This table collects calculated volume per atom, density and formation energy for 18 crystals of space group C2/m. The calculations used PBEsol and were carried out in VASP 6.6.1. No calculation is needed for the mean atomic mass, which is fixed by the formula.

```
crystal     volume per atom (Å³)  density (g/cm³)  formation energy (eV/atom)  mean atomic mass (u)
SnPb5Se6                   28.01            8.045                     −0.5221                 135.7
SnPb4Se4S                  27.41            7.847                     −0.5205                 129.5
SiSnPb                     27.22            7.198                      0.2432                 118.0
WSe3                       22.49            7.767                     −0.0737                 105.2
W2Si3Ge                    13.76           10.551                     −0.3226                  87.4
Ni7Pt                      11.05           11.379                     −0.0255                  75.7
Zn6Se5S                    17.92            6.325                     −0.4265                  68.3
Co6Pd                      11.05            9.871                      0.0563                  65.7
La2YAg3O6                  17.96            6.058                     −2.2662                  65.5
TaNb4N5                    10.54            9.808                     −1.2024                  62.3
CoNi5                      10.36            9.410                     −0.0021                  58.7
SiGe2                      21.74            4.413                      0.0084                  57.8
ZrTi2SnS8                  20.99            3.706                     −1.1120                  46.8
NaCo2AgO4                   9.82            6.609                     −1.0240                  39.1
NaAl3Ag2O6                 10.18            5.652                     −2.1326                  34.6
MgSc                       23.05            2.495                      0.0135                  34.6
MgAl4SnO8                  10.55            4.261                     −2.5095                  27.1
Li3ZnCo2O6                  8.31            4.997                     −1.5692                  25.0
```

As a rule, the volume per atom rises as the mean atomic mass rises, although individual crystals deviate. The tendency does not hold for Ni7Pt and MgSc. Although Ni7Pt has a higher mean atomic mass (75.7 u against 34.6 u), its volume per atom is smaller (11.05 Å³ against 23.05 Å³). The calculations say nothing about whether all of these crystals can be made, and some of them exist only on paper.